### Defect formation energy, outward shift of the neighbours and maximum shift of a host atom of point defects in crystals that contain arsenic

The defect formation energy, outward shift of the neighbours and maximum shift of a host atom given here for 10 point defects in crystals that contain arsenic are calculated values (MACE-MPA-0, MACE 0.3.16).

```
crystal     crystal structure                                             defect  defect formation energy (eV)  mean outward shift of neighbours (Å)  max. shift of a host atom (Å)
BAs               zinc blende                 B-on-As antisite, cell of 32 atoms                          1.67                                 -0.20                          0.205
Ga4SbAs3                  R3m         Ga vacancy (site 3 of 4), cell of 31 atoms                          2.14                                 -0.23                          0.293
NiAs                NiAs type                Ni-on-As antisite, cell of 32 atoms                          0.95                                  0.04                          0.094
CeAs                rock salt                       Ce vacancy, cell of 31 atoms                          1.15                                  0.07                          0.068
Ga2InSbAs2               P3m1                       Sb vacancy, cell of 23 atoms                          2.16                                 -0.53                          0.625
Ga2AsP                    R3m   P-on-As antisite (site 1 of 2), cell of 32 atoms                         -0.19                                 -0.06                          0.077
Ga6AsP5                  P3m1  As-on-Ga antisite (site 2 of 6), cell of 36 atoms                          1.87                                  0.07                          0.090
In6Sb2As3P               P3m1  As-on-In antisite (site 1 of 6), cell of 36 atoms                          0.34                                 -0.12                          0.199
Mg2AsBr                   R3m         Mg vacancy (3-fold site), cell of 27 atoms                          2.85                                 -0.18                          0.188
GaB5As6                    Cm          B vacancy (site 3 of 5), cell of 35 atoms                          0.45                                 -0.07                          0.406
```

In general, the outward shift of the neighbours is smaller where the maximum shift of a host atom is larger. Compared with the B-on-As antisite in BAs, the B vacancy in GaB5As6 has a larger maximum shift of a host atom (0.406 Å against 0.205 Å) and nevertheless a larger outward shift of the neighbours (-0.07 Å against -0.20 Å). Grouping the table by whether the crystals contain antimony gives a mean outward shift of the neighbours of -0.29 Å for those 3 crystals and -0.05 Å for the others. All defects are neutral, and their energies refer to atoms exchanged with the pure elements.